The values of lattice parameter a and density in the table come from r2SCAN+D3(BJ) calculations in GPAW 26.7.0 on 12 crystals of space group P3m1 that contain antimony.

| crystal | a (Å) | density (g/cm³) |
|---|---|---|
| GaInSb2 | 4.4358 | 5.682 |
| AlGaInSb3 | 4.4032 | 5.227 |
| MgSiSb2 | 4.3515 | 4.067 |
| ScSbTe3 | 4.3317 | 5.182 |
| SnSbBr | 4.2848 | 5.516 |
| GaInSbP | 4.2173 | 5.225 |
| Ga3Sb2P | 4.1480 | 5.249 |
| Sb8TeSe3 | 4.1374 | 6.456 |
| TaGe2Sb | 4.0504 | 7.656 |
| GaSbTeSe2 | 3.9538 | 6.109 |
| VGe2Sb | 3.9142 | 5.854 |
| TaNbSb2C4 | 3.3700 | 6.438 |

- Crystals with a larger lattice parameter a mostly have a lower density.
- One exception involves GaInSb2 and GaInSbP. The lattice parameter a of GaInSb2 is larger (4.4358 Å against 4.2173 Å), but its density is higher (5.682 g/cm³ against 5.225 g/cm³).
- The comparison of Sb8TeSe3 with VGe2Sb gives a further exception. With 4.1374 Å against 3.9142 Å, Sb8TeSe3 has the larger lattice parameter a, while its density of 6.456 g/cm³ is higher than the 5.854 g/cm³ of VGe2Sb.